# Calculated lattice parameter c and elastic constant C13 of crystals of space group P4/mmm that contain indium

For 6 crystals of space group P4/mmm that contain indium, lattice parameter c and elastic constant C13 were calculated with PW91 using SIESTA. The results are given below.

\begin{tabular}{lrr}
\hline
crystal & c (Å) & C13 (GPa) \\
\hline
InH2F & 4.3743 & 9.19 \\
LuAlIn2 & 4.5133 & 41.46 \\
LuGaIn2 & 4.5734 & 46.39 \\
ScInN2 & 4.6707 & 116.29 \\
LuIn2Si & 4.8258 & 48.72 \\
LuIn2Ge & 4.8810 & 47.00 \\
\hline
\end{tabular}

Of all entries, ScInN2 shows the highest elastic constant C13 (116.29 GPa) and InH2F the lowest (9.19 GPa). A larger lattice parameter c mostly goes with a higher elastic constant C13 in this table. LuIn2Ge and ScInN2 do not follow this tendency. LuIn2Ge has the larger lattice parameter c (4.8810 Å against 4.6707 Å), but its elastic constant C13 is lower (47.00 GPa against 116.29 GPa).